# Films with (110) faces that contain nitrogen: surface energy and work function

This table holds 8 films with (110) faces that contain nitrogen. For each one it gives the surface energy and work function, as calculated with LDA in GPAW.

| crystal | crystal structure | film | surface energy (J/m²) | work function (eV) |
|---|---|---|---|---|
| HfTiN2(110) | P4/mmm | 6.5 Å | 1.7 | 2.742 |
| ZrTiN2(110) | P4/mmm | 4.4 Å | 1.7 | 2.911 |
| HfTi2N2O(110) | I4mm | 4.3 Å | 1.5 | 3.077 |
| ZrN(110) | rock salt | 8.0 Å | 3.2 | 3.244 |
| LuYN2(110) | P4/mmm | 9.5 Å | 1.3 | 3.396 |
| TiN(110) | rock salt | 10.3 Å | 3.3 | 3.487 |
| ScInN2(110) | P4/mmm | 6.8 Å | 1.2 | 4.101 |
| VN(110) | zinc blende | 13.8 Å | 1.9 | 4.828 |

Of all crystals here, VN(110) has the largest work function. Its value is 4.828 eV. The smallest work function belongs to HfTiN2(110), with 2.742 eV. For these crystals, the work function and the surface energy do not seem to be related. Split the table in two. The 4 crystals that contain titanium have a mean work function of 3.054 eV. The remaining ones average 3.892 eV.